## Density of states near the Fermi level, volume per atom and formation energy in a set of crystals that contain tantalum

The table gives the density of states near the Fermi level, volume per atom and formation energy of 7 crystals that contain tantalum, all of which I computed at the PBEsol level using VASP 6.6.1.

| crystal | structure | DOS within 0.2 eV of the Fermi level (states/eV per atom) | volume per atom (Å³) | formation energy (eV/atom) |
|---|---|---|---|---|
| Ta3W4 | I4mm | 0.753 | 16.81 | 0.2910 |
| TaWMoAs3 | P3m1 | 0.508 | 16.28 | -0.2549 |
| TaNiGe | P6_3mc | 0.496 | 14.12 | -0.4038 |
| Ta2NbPC2 | Pm | 0.582 | 13.63 | -0.2468 |
| Ti3Ta2Co4Cu | P4mm | 1.141 | 13.32 | -0.2265 |
| Ba2TaOsO6 | P4/mmm | 0.378 | 13.20 | -2.4861 |
| HfTa3CN3 | Amm2 | 0.289 | 10.86 | -1.2256 |

The density of states near the Fermi level ranges from 0.289 states/eV per atom for HfTa3CN3 to 1.141 states/eV per atom for Ti3Ta2Co4Cu. In general, the formation energy is higher where the density of states near the Fermi level is higher, although the trend is not strict. An exception: Ti3Ta2Co4Cu has a higher density of states near the Fermi level than Ta3W4 (1.141 states/eV per atom against 0.753 states/eV per atom), yet its formation energy of -0.2265 eV/atom is lower than the 0.2910 eV/atom of Ta3W4.